Table of elastic constant C12 and elastic constant C13 for 10 crystals of space group P4/mmm. The calculations were done in UPET with PET-MAD-S 1.6.

```
crystal   C12 (GPa)  C13 (GPa)
K2CaIN          0.3       14.3
Sr2PH          30.2        8.6
GaTlAs2        35.3       28.2
CaMg2Pb        40.1       26.8
LaYP2          66.9       21.8
Y2GaInN4       78.0       87.3
TiInRu2        89.7      100.9
TiNbB2        133.9       79.1
NbAl6W        139.9       50.0
Ta6PtRh       268.2      153.4
```

Of all crystals in the table, Ta6PtRh has the highest elastic constant C13 (153.4 GPa) and Sr2PH the lowest elastic constant C13 (8.6 GPa). There is a general tendency for a higher elastic constant C12 to come with a higher elastic constant C13. Compare LaYP2 with GaTlAs2: elastic constant C12 is 66.9 GPa and 35.3 GPa, elastic constant C13 is 21.8 GPa and 28.2 GPa. So LaYP2 has the higher elastic constant C12 but the lower elastic constant C13. Likewise for NbAl6W and Y2GaInN4: with 139.9 GPa against 78.0 GPa, NbAl6W has the higher elastic constant C12, yet NbAl6W is the one whose elastic constant C13 is lower (50.0 GPa vs. 87.3 GPa).